## Computed electron affinity, band gap and mean nearest-neighbour distance of selected films with (001) faces

The table lists the electron affinity, band gap and mean nearest-neighbour distance of 9 films with (001) faces, calculated with PBEsol in VASP 6.6.1.

| crystal | crystal structure | film | electron affinity (eV) | band gap (eV) | mean nearest-neighbour distance (Å) |
|---|---|---|---|---|---|
| RuSe2(001) | Pa-3 | 12.0 Å | 4.56 | 0.46 | 2.41 |
| Sc3Ga2N5(001) | C2/m | 9.8 Å | 4.34 | 0.88 | 2.02 |
| GeSnO4(001) | P2_1/c | 10.2 Å | 6.29 | 1.00 | 1.88 |
| TeO2(001) | P4_12_12 | 5.6 Å | 4.87 | 1.05 | 1.91 |
| TiO2(001) | Pnma | 4.5 Å | 4.19 | 2.22 | 1.85 |
| SiO2(001) | rutile | 6.7 Å | 4.48 | 2.36 | 1.71 |
| ScTaO4(001) | P2_1 | 10.3 Å | 1.26 | 3.29 | 1.99 |
| ZrO2(001) | P2_1/c | 5.2 Å | 3.19 | 3.93 | 1.99 |
| Rb2KF3(001) | – | 8 Å, Rb at the surface | 0.68 | 4.85 | 2.68 |

Crystals with a larger electron affinity tend to have a smaller band gap. GeSnO4(001) and RuSe2(001) depart from this tendency. GeSnO4(001) has the larger electron affinity (6.29 eV against 4.56 eV), yet its band gap (1.00 eV) is larger than that of RuSe2(001) (0.46 eV). RuSe2(001) and SiO2(001) have nearly the same electron affinity (4.56 eV and 4.48 eV), but their band gap differs clearly: 0.46 eV against 2.36 eV. Rb2KF3(001) has the largest band gap in the table (4.85 eV), and RuSe2(001) the smallest band gap (0.46 eV).